Data: surface energy and mean nearest-neighbour distance of films with (010) faces

The following 15 films with (010) faces are listed with their surface energy and mean nearest-neighbour distance, as calculated in Quantum ESPRESSO with PBE.

```
crystal         crystal structure    film  surface energy (J/m²)  mean nearest-neighbour distance (Å)
Cs2CuAgO2(010)               C2/m   5.9 Å                  0.151                                2.195
Cd4Te3Se(010)                  Cm   9.2 Å                  0.167                                2.738
CuTe2Br(010)               P2_1/c   7.2 Å                  0.230                                2.511
Zn2CdSe2S(010)                 Cm   6.1 Å                  0.328                                2.395
CoTe2(010)                   Pnnm   6.3 Å                  0.432                                2.558
AlIn2As2P(010)                 Cm   6.3 Å                  0.608                                2.482
TiSnO4(010)                  Cmmm  13.4 Å                  0.626                                1.979
Si2P2O(010)                Cmc2_1   9.5 Å                  0.722                                1.880
Sr2HfO4(010)                 Pbam  10.3 Å                  1.077                                2.187
NbAs2(010)                   C2/m   3.4 Å                  1.137                                2.465
MoP2(010)                  Cmc2_1  22.5 Å                  1.290                                2.280
PdSi(010)                    Pnma   6.9 Å                  1.311                                2.399
ZrTa2C3(010)                 Pmmn   6.8 Å                  1.446                                2.197
SiO2(010)                      Cc  13.2 Å                  1.744                                1.593
NbMo(010)                    Cmmm   4.6 Å                  2.447                                2.664
```

For these crystals, surface energy and mean nearest-neighbour distance are not related in any evident way. Crystals that contain tellurium (3 of them) average 0.276 J/m² in surface energy. The remaining crystals average 1.074 J/m². The highest surface energy belongs to NbMo(010), at 2.447 J/m². The lowest belongs to Cs2CuAgO2(010), at 0.151 J/m².